Table contents: density of states near the Fermi level and work function of 8 films with (100) faces, from PBE calculations performed with GPAW. Crystal structures were relaxed beforehand with PBEsol.

| crystal | crystal structure | film | DOS within 0.2 eV of the Fermi level (states/eV per atom) | work function (eV) |
|---|---|---|---|---|
| Hf2GaSi(100) | Pmn2_1 | 3.7 Å | 1.11 | 4.024 |
| TiPtSi2(100) | Pmn2_1 | 8.1 Å | 0.48 | 4.417 |
| MnGaFeBi(100) | Pmn2_1 | 6.2 Å | 0.70 | 4.171 |
| TlNi2S2(100) | I4/mmm | 7.4 Å | 0.97 | 4.565 |
| NiSi(100) | Pnma | 5.1 Å | 0.74 | 4.909 |
| TaW(100) | Cmmm | 6.4 Å | 1.53 | 3.997 |
| TiSi(100) | Pnma | 12.9 Å | 0.53 | 2.886 |
| WMoSi4(100) | C2/m | 15.6 Å | 0.30 | 4.467 |

Within this table, work function does not follow density of states near the Fermi level in any evident way. For the subset of 5 crystals that contain silicon, the mean density of states near the Fermi level is 0.63 states/eV per atom. For the remaining crystals it is 1.07 states/eV per atom. The highest density of states near the Fermi level is found for TaW(100), the lowest density of states near the Fermi level for WMoSi4(100).